The lattice parameter b and band gap of crystals of space group Cmcm that contain copper

The following table gathers 12 crystals of space group Cmcm that contain copper. For each of them, the lattice parameter b and band gap were obtained by calculation with AM05 in SIESTA 5.4.2.

| crystal | b (Å) | band gap (eV) |
|---|---|---|
| NiCu2Sn | 9.4920 | 0.00 |
| ScCu | 9.9117 | 0.00 |
| ZrCu | 10.3836 | 0.00 |
| TaCu | 10.4139 | 0.00 |
| NbCu | 10.4659 | 0.00 |
| SrScCuS3 | 12.7679 | 0.87 |
| CsCu2Br3 | 12.7833 | 1.83 |
| SrLuCuS3 | 12.8585 | 1.18 |
| SrCuBiS3 | 12.8598 | 1.56 |
| TlCu2Br3 | 12.9079 | 2.07 |
| CsCu2I3 | 13.4789 | 2.14 |
| NaCu2Br3 | 13.7973 | 1.86 |

A larger band gap mostly goes together with a larger lattice parameter b in this table, although some crystals depart from this. One departure from the rule is found in CsCu2Br3, whose band gap of 1.83 eV is larger than the 1.18 eV of SrLuCuS3, while its lattice parameter b of 12.7833 Å is smaller than the 12.8585 Å of SrLuCuS3. Taking the 3 crystals that contain bromine on their own, we find a mean band gap of 1.92 eV. For the remaining crystals the mean is 0.64 eV.